The values of shear modulus and transverse speed of sound below were calculated, not measured. They cover 15 crystals that contain oxygen and were obtained with MACE-MPA-0 in MACE 0.3.16. No calculation was needed for the mean atomic mass. The formula gives it. These results do not tell us whether every crystal here can be made. Some of them exist only on paper.

```json
[
  {"crystal": "CuBiO2 (R-3m)", "mean atomic mass (u)": 76, "shear modulus (GPa)": 20.09, "transverse speed of sound (km/s)": 1.66},
  {"crystal": "Ba3PbO (Pm-3m)", "mean atomic mass (u)": 127, "shear modulus (GPa)": 20.26, "transverse speed of sound (km/s)": 1.80},
  {"crystal": "ZnCdNiO3 (Imm2)", "mean atomic mass (u)": 47, "shear modulus (GPa)": 21.82, "transverse speed of sound (km/s)": 1.95},
  {"crystal": "LiCuBi2O6 (R32)", "mean atomic mass (u)": 58, "shear modulus (GPa)": 33.33, "transverse speed of sound (km/s)": 2.14},
  {"crystal": "BaSrPb2O6 (Fm-3m)", "mean atomic mass (u)": 74, "shear modulus (GPa)": 54.71, "transverse speed of sound (km/s)": 2.69},
  {"crystal": "Mg3CdO4 (Amm2)", "mean atomic mass (u)": 31, "shear modulus (GPa)": 30.91, "transverse speed of sound (km/s)": 2.88},
  {"crystal": "YSb5O12 (R-3m)", "mean atomic mass (u)": 49, "shear modulus (GPa)": 50.68, "transverse speed of sound (km/s)": 2.96},
  {"crystal": "Y2ZnO4 (R3m)", "mean atomic mass (u)": 44, "shear modulus (GPa)": 43.91, "transverse speed of sound (km/s)": 3.00},
  {"crystal": "IrRuO4 (P2_1/c)", "mean atomic mass (u)": 60, "shear modulus (GPa)": 118.64, "transverse speed of sound (km/s)": 3.48},
  {"crystal": "ScHf2NbO8 (Cmm2)", "mean atomic mass (u)": 52, "shear modulus (GPa)": 92.01, "transverse speed of sound (km/s)": 3.66},
  {"crystal": "TiV7O16 (P1)", "mean atomic mass (u)": 28, "shear modulus (GPa)": 61.73, "transverse speed of sound (km/s)": 3.83},
  {"crystal": "HfSi2SnO8 (I-4m2)", "mean atomic mass (u)": 40, "shear modulus (GPa)": 90.91, "transverse speed of sound (km/s)": 3.87},
  {"crystal": "La2NiSiO6 (P4/mmm)", "mean atomic mass (u)": 46, "shear modulus (GPa)": 107.63, "transverse speed of sound (km/s)": 4.00},
  {"crystal": "MgAl4CdO8 (F-43m)", "mean atomic mass (u)": 27, "shear modulus (GPa)": 74.37, "transverse speed of sound (km/s)": 4.16},
  {"crystal": "Mg3Al2SnO8 (Cm)", "mean atomic mass (u)": 27, "shear modulus (GPa)": 70.79, "transverse speed of sound (km/s)": 4.20}
]
```

Where the transverse speed of sound is higher, the shear modulus is usually higher too. Mg3Al2SnO8 and IrRuO4 go against the tendency. The transverse speed of sound is higher for Mg3Al2SnO8, at 4.20 km/s against 3.48 km/s. Its shear modulus is still lower, at 70.79 GPa against 118.64 GPa. The shear modulus ranges from 20.09 GPa for CuBiO2 to 118.64 GPa for IrRuO4.